Films that contain copper: surface energy and mean nearest-neighbour distance

Below are the calculated surface energy and mean nearest-neighbour distance of 14 films that contain copper. The calculations used LDA as implemented in SIESTA 5.4.2.

| crystal | crystal structure | film | surface energy (J/m²) | mean nearest-neighbour distance (Å) |
|---|---|---|---|---|
| CuBr(110) | zinc blende | 6.1 Å | 0.177 | 2.3799 |
| InCuTe2(110) | I-42d | 6.5 Å | 0.477 | 2.5815 |
| Cu2GeSe3(010) | Imm2 | 11.9 Å | 0.539 | 2.3426 |
| InCuSe2(110) | I-42d | 8.2 Å | 0.547 | 2.4125 |
| GaCuSe2(110) | I-42d | 7.9 Å | 0.588 | 2.3639 |
| SrCu2S2(101) | I4/mmm | 10.7 Å | 0.957 | 2.4207 |
| Ca2CuO3(001) | Immm | 12.0 Å | 1.115 | 2.0344 |
| CuO(101) | P4_2/mmc | 15.1 Å | 1.142 | 1.8752 |
| CuSn(10-10) | NiAs type | 14.3 Å | 1.242 | 2.5439 |
| CuAuSn(100) | I4/mmm | 6.1 Å | 1.322 | 2.6275 |
| Al4CuRu(100) | I422 | 12.0 Å | 2.023 | 2.4811 |
| Ni2Cu5(001) | C2/m | 14.9 Å | 2.823 | 2.4270 |
| CoCu(11-20) | WC type | 6.1 Å | 2.912 | 2.3308 |
| TiCu(001) | P4/nmm | 11.7 Å | 3.112 | 2.5194 |

Of all the entries, TiCu(001) reaches the highest surface energy and CuBr(110) the lowest, with 3.112 J/m² and 0.177 J/m² respectively. In this table, mean nearest-neighbour distance and surface energy show no clear relation to each other. With mean nearest-neighbour distances of 2.4125 Å and 2.4270 Å, InCuSe2(110) and Ni2Cu5(001) are almost alike in this respect, but the surface energy is 0.547 J/m² for InCuSe2(110) and 2.823 J/m² for Ni2Cu5(001). Separating the table into crystals that contain selenium and those that do not gives mean surface energies of 0.558 J/m² for the 3 in the first group and 1.573 J/m² for the rest.